Sheets that contain bismuth compared by effective hole mass and minimum direct gap

The values in the following table, the effective hole mass and minimum direct gap of 6 sheets that contain bismuth, were obtained from LDA calculations in SIESTA.

```
crystal             form  hole mass (mₑ)  minimum direct gap (eV)
BaBi2Te4    single layer           0.492                      1.4
BiTeCl          2 layers           1.226                      1.2
ScGeBiTe4   single layer           0.364                      0.9
AgBiCl2O    single layer           1.173                      0.7
InSnBiTe4   single layer           0.230                      0.6
GeSnBi4Te8      2 layers           0.244                      0.5
```

Crystals with a larger effective hole mass tend to have a larger minimum direct gap as well. Not every pair fits, however. Compared with BaBi2Te4, BiTeCl has the larger effective hole mass, 1.226 mₑ against 0.492 mₑ, and still its minimum direct gap of 1.2 eV is smaller than the 1.4 eV of BaBi2Te4.